## Calculated lattice parameter c, mean nearest-neighbour distance, lattice parameter b and minimum direct gap of crystals of space group P2/m that contain fluorine

For 6 crystals of space group P2/m that contain fluorine, the table gives the lattice parameter c, mean nearest-neighbour distance, lattice parameter b and minimum direct gap obtained from PBE calculations in VASP 6.6.1.

```
crystal,c (Å),mean nearest-neighbour distance (Å),b (Å),minimum direct gap (eV)
BaSnF6,7.6744,2.1825,3.8089,1.027
Li6BrF5,7.3053,2.0099,3.0468,3.187
BaSiF6,7.0937,2.0085,3.5563,2.036
BaTiF6,7.5330,2.1062,3.6523,1.432
LaScF6,6.8450,2.2147,4.0123,4.838
LaLuF6,7.0086,2.2707,4.0503,6.473
```

The mean nearest-neighbour distance ranges from 2.0085 Å for BaSiF6 to 2.2707 Å for LaLuF6. Taken over the whole table, a larger mean nearest-neighbour distance is mostly found together with a larger lattice parameter b. Compare BaSiF6 and Li6BrF5. Although the lattice parameter b of BaSiF6 is larger (3.5563 Å against 3.0468 Å), its mean nearest-neighbour distance (2.0085 Å) is smaller than the 2.0099 Å of Li6BrF5.